Results of a calculation of volume per atom and band gap for crystals that contain sodium

In a series of unnamed-code calculations with r2SCAN, the volume per atom and band gap were determined for 13 crystals that contain sodium, and the table summarizes the outcome. Unlike the other columns, the mean atomic mass was not calculated but derived from the formula of each crystal.

```
crystal,structure,mean atomic mass (u),volume per atom (Å³),band gap (eV)
NaI,rock salt,74.9,33.709,4.447
NaLiH2,P4/mmm,8.0,11.225,4.319
NaLiNb2O6,C2/c,31.2,13.129,4.227
Na2HfZnO4,C2/m,44.2,11.521,3.602
Na2PbO2,P2_12_12_1,57.0,16.664,2.703
Na2S,P6_3/mmc,26.0,20.096,2.477
NaLuSe2,R-3m,89.0,24.529,2.304
NaRhO2,R-3m,39.5,10.738,1.725
Na5AgTe3,P-62m,67.3,32.953,1.224
NaCdSb,Pnma,85.7,26.933,0.431
NaLiSb2Se4,Pmm2,73.7,24.798,0.341
NaInO,P-42m,51.3,21.421,0.000
KNaTa2Se6,P4/mmm,89.8,26.050,0.000
```

The volume per atom and the mean atomic mass broadly rise together: crystals whose volume per atom is larger usually also have a higher mean atomic mass. An exception to the trend appears when Na5AgTe3 is compared with NaLuSe2. The volume per atom of Na5AgTe3, 32.953 Å³, is larger than that of NaLuSe2, 24.529 Å³, and still its mean atomic mass is lower, 67.3 u against 89.0 u. Averaged over the 5 crystals that contain oxygen, the volume per atom comes to 14.695 Å³, compared with 25.037 Å³ for the others. Of all the crystals listed, NaI shows the largest volume per atom (33.709 Å³) and NaRhO2 the smallest (10.738 Å³).